Data: elastic constant C33, bulk modulus and effective hole mass of 10 crystals that contain mercury, each value calculated in the unnamed plane-wave code with r2SCAN.

| crystal | structure | C33 (GPa) | bulk modulus (GPa) | hole mass (mₑ) |
|---|---|---|---|---|
| Li2HgSiSe4 | I-42m | 46 | 38.0 | 1.31 |
| Cd2HgSe2S | I-4m2 | 64 | 53.9 | 0.16 |
| MgHg4S5 | I-4m2 | 68 | 58.7 | 0.17 |
| Ca2CdHgS4 | P3m1 | 70 | 48.0 | 0.40 |
| MgCdHgSe3 | P3m1 | 79 | 50.2 | 0.20 |
| Cd5HgSe3S3 | P3m1 | 87 | 55.3 | 0.25 |
| ZnCdHgSe3 | P3m1 | 96 | 54.0 | 0.13 |
| BeCdHgSe3 | P3m1 | 121 | 54.9 | 0.20 |
| ZnHgS2 | P6_3mc | 124 | 65.9 | 0.29 |
| Zn2CdHgS4 | P3m1 | 128 | 66.1 | 0.42 |

A higher elastic constant C33 generally goes with a higher bulk modulus. ZnCdHgSe3 and MgHg4S5 run against this tendency. ZnCdHgSe3 has the higher elastic constant C33, 96 GPa against 68 GPa, but its bulk modulus, 54.0 GPa, is lower than the 58.7 GPa of MgHg4S5. Likewise, Ca2CdHgS4 has a higher elastic constant C33 than Cd2HgSe2S (70 GPa vs. 64 GPa) and nevertheless a lower bulk modulus (48.0 GPa vs. 53.9 GPa).